# Debye temperature and elastic constant C11 of crystals of three elements

For 13 crystals of three elements, we calculated the Debye temperature and elastic constant C11 with PBE, running CP2K. Here is what came out. The mean atomic mass is given by the formula of each crystal and is not an output of the calculations.

| crystal | mean atomic mass (u) | elastic Debye temperature (K) | C11 (GPa) |
|---|---|---|---|
| CaTaO3 (cubic perovskite) | 53.80 | 431 | 390 |
| Sc3PbB (Pm-3m) | 70.58 | 406 | 181 |
| YGaN2 (P3m1) | 46.66 | 370 | 176 |
| AlGaCu (half-Heusler) | 53.42 | 357 | 124 |
| ZrSiO4 (F-43m) | 30.55 | 357 | 119 |
| NbTeF2 (P4/mmm) | 64.63 | 318 | 196 |
| TiOsTe (half-Heusler) | 121.90 | 298 | 241 |
| In2AsP (R3m) | 83.88 | 257 | 95 |
| LiInS (P4/mmm) | 51.27 | 254 | 62 |
| CdGeAs2 (I-42d) | 83.72 | 252 | 80 |
| LuNiBi (half-Heusler) | 147.55 | 246 | 157 |
| CdSnAs2 (I-42d) | 95.24 | 219 | 67 |
| ZnCd2Te3 (P3m1) | 112.17 | 171 | 59 |

At the top end of the elastic constant C11 column is CaTaO3 (390 GPa), and at the bottom end is ZnCd2Te3 (59 GPa). On the whole, the Debye temperature follows the elastic constant C11 upward, although some crystals may not fit the trend.

TiOsTe and YGaN2 go against this. The elastic constant C11 of TiOsTe is higher (241 GPa versus 176 GPa), but its Debye temperature, 298 K, is lower than the 370 K of YGaN2. Likewise, LuNiBi has a higher elastic constant C11 than In2AsP (157 GPa and 95 GPa), while its Debye temperature is lower, with 246 K for LuNiBi and 257 K for In2AsP. If we take only the 3 crystals that contain cadmium, their mean elastic constant C11 is 69 GPa, while the rest of the table averages 174 GPa.